We calculated the densities of states near the Fermi level of 12 crystals that contain cobalt. The calculations used PBEsol and were run in VASP. These calculations start from structures relaxed with a different method, PBE. The mean atomic mass is not a result of the calculations. It follows from the formula.

\begin{tabular}{lrrr}
\hline
crystal & structure & mean atomic mass (u) & DOS within 0.2 eV of the Fermi level (states/eV per atom) \\
\hline
CoAgSnSb & Pmn2\_1 & 101.82 & 0.65 \\
Fe3Co2Pd & P4/mmm & 65.30 & 0.71 \\
MnCoNi6 & P4/mmm & 58.25 & 1.20 \\
FeCo3Ni3Pt & P4mm & 75.48 & 1.16 \\
Fe2Co2Ni3Pt & P4mm & 75.09 & 0.73 \\
CoRu4 & R-3m & 92.64 & 1.30 \\
MnCo2RuSi2 & P-3m1 & 55.01 & 0.43 \\
Co5NiRu & Cm & 64.92 & 1.46 \\
Co2IrSi6 & Immm & 53.18 & 0.36 \\
CoNi2Si6 & I4/mmm & 38.31 & 0.17 \\
CoPdSi2 & P2\_1 & 55.38 & 0.44 \\
Co2MoB4 & Immm & 36.72 & 0.27 \\
\hline
\end{tabular}

Crystals with a higher density of states near the Fermi level mostly have a higher mean atomic mass as well. Co5NiRu and CoAgSnSb break the tendency. With 1.46 states/eV per atom, Co5NiRu has a higher density of states near the Fermi level than CoAgSnSb, which has 0.65 states/eV per atom. Yet the mean atomic mass of Co5NiRu, 64.92 u, is lower than that of CoAgSnSb, 101.82 u. The highest density of states near the Fermi level belongs to Co5NiRu, at 1.46 states/eV per atom. The lowest belongs to CoNi2Si6, at 0.17 states/eV per atom. The mean density of states near the Fermi level is 0.35 states/eV per atom for the 4 crystals that contain silicon, and 0.93 states/eV per atom for the others.